All values in the table are calculated results: the work function, band gap, surface energy and mean nearest-neighbour distance of 14 films that contain magnesium, obtained with PBEsol in VASP 6.6.1.

| crystal | crystal structure | film | work function (eV) | band gap (eV) | surface energy (J/m²) | mean nearest-neighbour distance (Å) |
|---|---|---|---|---|---|---|
| Mg2Sn(110) | antifluorite | 11.9 Å | 3.90 | 0.00 | 0.7 | 2.887 |
| BaMgSi(100) | P4/nmm | 6.9 Å | 3.21 | 0.00 | 0.9 | 2.906 |
| MgCu(110) | P4mm | 4.4 Å | 3.73 | 0.00 | 1.0 | 2.522 |
| Mg3Sn(111) | Cu3Au type | 10.3 Å | 3.77 | 0.00 | 0.6 | 3.124 |
| Na2MgSn(10-10) | P6_3/mmc | 8.7 Å | 3.19 | 0.00 | 0.7 | 2.967 |
| MgAg3(111) | Cu3Au type | 7.1 Å | 4.27 | 0.00 | 1.0 | 2.871 |
| SrMg2CO(11-20) | P3m1 | 7.5 Å | 2.94 | 0.00 | 0.9 | 2.150 |
| MgAlPt2(001) | P2_1 | 10.0 Å | 4.02 | 0.00 | 1.3 | 2.552 |
| LiMg2(10-10) | P-3m1 | 5.5 Å | 3.62 | 0.00 | 0.7 | 3.013 |
| MgIn(110) | P4/mmm | 9.1 Å | 4.00 | 0.00 | 0.7 | 3.147 |
| MgAl2Si2(11-20) | P-3m1 | 8.1 Å | 4.28 | 0.00 | 1.0 | 2.540 |
| LiMg7(11-20) | P-6m2 | 7.9 Å | 3.54 | 0.00 | 0.8 | 3.077 |
| MgSb2(100) | P2_1/m | 9.1 Å | 4.38 | 0.00 | 0.5 | 2.888 |
| MgAl4(001) | C2/m | 12.5 Å | 4.35 | 0.00 | 1.2 | 2.849 |

When we compare the surface energy with the mean nearest-neighbour distance, we see that a higher surface energy usually comes with a smaller mean nearest-neighbour distance. LiMg7(11-20) and MgSb2(100) depart from this pattern. The surface energy is higher for LiMg7(11-20) (0.8 J/m²) than for MgSb2(100) (0.5 J/m²), yet the mean nearest-neighbour distance of LiMg7(11-20), at 3.077 Å, is larger than the 2.888 Å found for MgSb2(100). MgIn(110) comes out with the largest mean nearest-neighbour distance in the table, 3.147 Å, while SrMg2CO(11-20) has the smallest, 2.150 Å.